### Calculated band gap and formation energy for a set of crystals of space group P31m that contain sulfur

Calculations with GPAW 26.7.0 at the PBE+D3(BJ) level supply the band gap and formation energy of the 15 crystals of space group P31m that contain sulfur assembled in the table. The column of mean atomic masses derives from the formulas and not from the calculations.

| crystal | mean atomic mass (u) | band gap (eV) | formation energy (eV/atom) |
|---|---|---|---|
| Ga6In6Te5SeS6 | 84.02 | 0.000 | -0.410 |
| Al2Ga9InSe3S9 | 55.07 | 1.436 | -0.709 |
| Ga6In6TeSe9S2 | 83.74 | 0.571 | -0.502 |
| Ga12Te9SeS2 | 88.67 | 0.404 | -0.370 |
| Ga3In9TeSe6S5 | 83.51 | 0.581 | -0.518 |
| Ga3In9Te2Se9S | 93.36 | 0.255 | -0.456 |
| Ga12TeSe6S5 | 66.60 | 1.018 | -0.604 |
| Ga3In9TeSe9S2 | 89.38 | 0.369 | -0.491 |
| GaIn3TeSe2S | 91.47 | 0.394 | -0.451 |
| Hf3SeS5 | 86.08 | 0.725 | -1.641 |
| Ga9In3TeSe2S9 | 64.42 | 1.030 | -0.612 |
| Ga12Te9Se2S | 90.63 | 0.361 | -0.365 |
| AlGa9In2Se3S9 | 58.73 | 1.291 | -0.678 |
| Al4TeSe2S | 53.19 | 1.074 | -0.613 |
| Pt3Se5S | 112.46 | 0.000 | -0.381 |

Taken together, the entries show the band gap falling as the mean atomic mass grows in most cases, so that a higher mean atomic mass mostly goes with a smaller band gap. One departure from the trend concerns GaIn3TeSe2S and Ga6In6Te5SeS6. Although the mean atomic mass of GaIn3TeSe2S is higher, at 91.47 u compared with 84.02 u, its band gap is larger, 0.394 eV against 0.000 eV.

The 3 crystals that contain aluminium have a mean band gap of 1.267 eV, compared with 0.476 eV for the remainder. A similar mean atomic mass does not guarantee a similar band gap: Ga6In6Te5SeS6 and Ga3In9TeSe6S5, with 84.02 u and 83.51 u, have band gaps of 0.000 eV and 0.581 eV.